Calculated volume per atom and density of crystals of three elements

Using VASP at the PBEsol level, we obtain the volume per atom and density of 8 crystals of three elements, listed in the table.

```
crystal    structure  volume per atom (Å³)  density (g/cm³)
Sr3NCl3        Pm-3m                 26.03            3.493
LiSnO3          P4mm                 13.31            4.334
LaAl4Co         Pmma                 17.72            4.775
Cd2SiO4         Imma                 11.88            6.327
Zr2TaC3        P-6m2                 14.23            7.769
TaNb2P3         Fdd2                 15.51            8.203
W3Mo2Si10       C2/m                 13.34            8.498
TaNbW4          Cmmm                 16.22           17.223
```

The largest value of the volume per atom belongs to Sr3NCl3 (26.03 Å³) and the smallest to Cd2SiO4 (11.88 Å³). In this table the density and the volume per atom show no clear relation. A crystal's density is its mean atomic mass divided by its volume per atom. For masses in u and volumes in Å³, the factor 1.6605 yields g/cm³.